Below are the maximum atomic spin moment and density of states near the Fermi level of 8 crystals that contain copper. All values were calculated with LAK in VASP. Structural relaxation had been done separately, with r2SCAN.

| crystal | max. spin moment of an atom (μB) | DOS within 0.2 eV of the Fermi level (states/eV per atom) |
|---|---|---|
| AlCoCu (half-Heusler) | 1.884 | 0.9 |
| ZrCuF6 (Fm-3m) | 0.829 | 0.5 |
| TiAlCu2 (P4/mmm) | 0.725 | 0.5 |
| CuF (I4/mmm) | 0.066 | 0.4 |
| NiCu9 (P-6m2) | 0.546 | 0.4 |
| Ti3Cu4 (I4/mmm) | 0.387 | 0.3 |
| LiCu2F6 (P321) | 1.042 | 0.3 |
| SrMnCuAs2 (I-4m2) | 3.947 | 0.2 |

SrMnCuAs2 had the largest maximum atomic spin moment, 3.947 μB, and CuF the smallest, 0.066 μB. Across the table, the density of states near the Fermi level gave no clear indication of the maximum atomic spin moment.